For 12 crystals of three elements, the following table gives the Debye temperature, band gap and effective hole mass as calculated with PBEsol in VASP 6.6.1.

<table>
<tr><th>crystal</th><th>structure</th><th>elastic Debye temperature (K)</th><th>band gap (eV)</th><th>hole mass (mₑ)</th></tr>
<tr><td>MgSiN2</td><td>I-42d</td><td>836</td><td>3.358</td><td>1.44</td></tr>
<tr><td>CdAl2O4</td><td>Imma</td><td>610</td><td>2.055</td><td>1.13</td></tr>
<tr><td>Ca3PN</td><td>Pm-3m</td><td>550</td><td>0.698</td><td>0.23</td></tr>
<tr><td>AlGaS3</td><td>R32</td><td>444</td><td>1.343</td><td>0.59</td></tr>
<tr><td>MgCdO2</td><td>P-4m2</td><td>333</td><td>0.995</td><td>0.60</td></tr>
<tr><td>TiIrSb</td><td>half-Heusler</td><td>317</td><td>0.831</td><td>0.58</td></tr>
<tr><td>TaInPt</td><td>half-Heusler</td><td>280</td><td>1.014</td><td>0.24</td></tr>
<tr><td>NbRhPb</td><td>half-Heusler</td><td>274</td><td>0.812</td><td>0.43</td></tr>
<tr><td>AlInSe2</td><td>Pmn2_1</td><td>232</td><td>0.912</td><td>0.31</td></tr>
<tr><td>Cd4Se3S</td><td>Cm</td><td>186</td><td>0.607</td><td>0.19</td></tr>
<tr><td>AgAu3O2</td><td>R-3m</td><td>122</td><td>0.778</td><td>0.30</td></tr>
<tr><td>Li5AgI6</td><td>P31m</td><td>117</td><td>3.445</td><td>0.99</td></tr>
</table>

The effective hole mass ranges from 0.19 mₑ for Cd4Se3S up to 1.44 mₑ for MgSiN2. If you sort the crystals by effective hole mass, the band gap generally climbs along with it, if not at every single step. Not every crystal fits, though. TiIrSb has a larger effective hole mass than TaInPt (0.58 mₑ against 0.24 mₑ), yet a smaller band gap (0.831 eV against 1.014 eV).